All values in the table are calculated. They cover the electron mean free path at 300 K, density, c-axis phonon-limited resistivity at 300 K and c-axis Drude plasma energy of 18 crystals of space group I4/mmm and come from PBEsol runs in the unnamed code.

```json
[
  {"crystal": "LaPt2B2C", "electron mean free path at 300 K (nm)": 6, "density (g/cm³)": 11.776, "c-axis phonon-limited resistivity at 300 K (μΩ cm)": 25.28, "c-axis Drude plasma energy (eV)": 5.24},
  {"crystal": "Ti3CN2", "electron mean free path at 300 K (nm)": 6, "density (g/cm³)": 5.359, "c-axis phonon-limited resistivity at 300 K (μΩ cm)": 17.28, "c-axis Drude plasma energy (eV)": 5.16},
  {"crystal": "LaCo2Ge2", "electron mean free path at 300 K (nm)": 7, "density (g/cm³)": 8.071, "c-axis phonon-limited resistivity at 300 K (μΩ cm)": 12.38, "c-axis Drude plasma energy (eV)": 5.10},
  {"crystal": "LaRh2Ge2", "electron mean free path at 300 K (nm)": 7, "density (g/cm³)": 8.941, "c-axis phonon-limited resistivity at 300 K (μΩ cm)": 14.78, "c-axis Drude plasma energy (eV)": 5.23},
  {"crystal": "LuRu2Si2", "electron mean free path at 300 K (nm)": 8, "density (g/cm³)": 9.057, "c-axis phonon-limited resistivity at 300 K (μΩ cm)": 12.42, "c-axis Drude plasma energy (eV)": 5.46},
  {"crystal": "Hf2Pd", "electron mean free path at 300 K (nm)": 9, "density (g/cm³)": 13.630, "c-axis phonon-limited resistivity at 300 K (μΩ cm)": 17.07, "c-axis Drude plasma energy (eV)": 4.61},
  {"crystal": "HfCo2Si2", "electron mean free path at 300 K (nm)": 10, "density (g/cm³)": 9.024, "c-axis phonon-limited resistivity at 300 K (μΩ cm)": 7.60, "c-axis Drude plasma energy (eV)": 5.70},
  {"crystal": "LaRu2Si2", "electron mean free path at 300 K (nm)": 10, "density (g/cm³)": 7.596, "c-axis phonon-limited resistivity at 300 K (μΩ cm)": 8.83, "c-axis Drude plasma energy (eV)": 5.68},
  {"crystal": "ZrCo2Si2", "electron mean free path at 300 K (nm)": 11, "density (g/cm³)": 6.703, "c-axis phonon-limited resistivity at 300 K (μΩ cm)": 7.33, "c-axis Drude plasma energy (eV)": 5.56},
  {"crystal": "Al3Ag", "electron mean free path at 300 K (nm)": 11, "density (g/cm³)": 4.768, "c-axis phonon-limited resistivity at 300 K (μΩ cm)": 6.80, "c-axis Drude plasma energy (eV)": 9.80},
  {"crystal": "Ag3Sn", "electron mean free path at 300 K (nm)": 13, "density (g/cm³)": 10.091, "c-axis phonon-limited resistivity at 300 K (μΩ cm)": 11.53, "c-axis Drude plasma energy (eV)": 6.23},
  {"crystal": "SrAg2Ge2", "electron mean free path at 300 K (nm)": 13, "density (g/cm³)": 7.147, "c-axis phonon-limited resistivity at 300 K (μΩ cm)": 8.16, "c-axis Drude plasma energy (eV)": 6.47},
  {"crystal": "WMo2", "electron mean free path at 300 K (nm)": 13, "density (g/cm³)": 13.468, "c-axis phonon-limited resistivity at 300 K (μΩ cm)": 5.81, "c-axis Drude plasma energy (eV)": 8.17},
  {"crystal": "LiCu2P2", "electron mean free path at 300 K (nm)": 18, "density (g/cm³)": 4.684, "c-axis phonon-limited resistivity at 300 K (μΩ cm)": 8.27, "c-axis Drude plasma energy (eV)": 5.00},
  {"crystal": "Na2PdH2", "electron mean free path at 300 K (nm)": 31, "density (g/cm³)": 3.674, "c-axis phonon-limited resistivity at 300 K (μΩ cm)": 208.70, "c-axis Drude plasma energy (eV)": 0.75},
  {"crystal": "Cu2Ag", "electron mean free path at 300 K (nm)": 33, "density (g/cm³)": 9.879, "c-axis phonon-limited resistivity at 300 K (μΩ cm)": 2.41, "c-axis Drude plasma energy (eV)": 8.49},
  {"crystal": "Au", "electron mean free path at 300 K (nm)": 36, "density (g/cm³)": 19.240, "c-axis phonon-limited resistivity at 300 K (μΩ cm)": 2.36, "c-axis Drude plasma energy (eV)": 8.90},
  {"crystal": "CuAg2", "electron mean free path at 300 K (nm)": 37, "density (g/cm³)": 10.360, "c-axis phonon-limited resistivity at 300 K (μΩ cm)": 2.24, "c-axis Drude plasma energy (eV)": 8.75}
]
```

The highest c-axis phonon-limited resistivity at 300 K belongs to Na2PdH2 (208.70 μΩ cm), the lowest c-axis phonon-limited resistivity at 300 K to CuAg2 (2.24 μΩ cm). The c-axis phonon-limited resistivity at 300 K generally runs against the c-axis Drude plasma energy: where one is higher, the other is usually lower.

Compare LaPt2B2C and LiCu2P2: 5.24 eV against 5.00 eV for the c-axis Drude plasma energy, but 25.28 μΩ cm against 8.27 μΩ cm for the c-axis phonon-limited resistivity at 300 K, so the c-axis phonon-limited resistivity at 300 K of LaPt2B2C is higher despite its higher c-axis Drude plasma energy. Ag3Sn and ZrCo2Si2 go against the tendency too. Although the c-axis Drude plasma energy of Ag3Sn (6.23 eV) is higher than that of ZrCo2Si2 (5.56 eV), the c-axis phonon-limited resistivity at 300 K of Ag3Sn (11.53 μΩ cm) is higher than that of ZrCo2Si2 (7.33 μΩ cm).